This table holds calculated values of the formation energies for 10 crystals that contain indium. The calculations were done in VASP 6.6.1 at the PBEsol level. The mean atomic mass is not a calculated result. It follows directly from the chemical formula.

```
crystal,structure,mean atomic mass (u),formation energy (eV/atom)
Ga3In4BSb8,P3m1,103,0.0609
Sc2Al3InN6,P31m,31,-1.2521
K2InAgBr6,Fm-3m,78,-1.1980
Cs3RbLi2In2Br12,R3m,84,-1.5360
MgInAgSn,F-43m,91,0.0085
GaInO3,R3,47,-1.7336
Y2Sc2InN5,C2/m,45,-1.5143
GaIn2BiSb2,Imm2,125,-0.0159
In5SbAs4,Cm,100,-0.1626
In2TeS,P4/mbm,97,-0.3298
```

Crystals with a higher formation energy mostly have a higher mean atomic mass as well, although this is a tendency rather than a strict rule. Not every pair follows this. Although Sc2Al3InN6 has a higher formation energy than Cs3RbLi2In2Br12 (−1.2521 eV/atom against −1.5360 eV/atom), its mean atomic mass is lower (31 u against 84 u). The 3 crystals that contain antimony have a mean formation energy of −0.0392 eV/atom, while the others have a mean of −1.0793 eV/atom.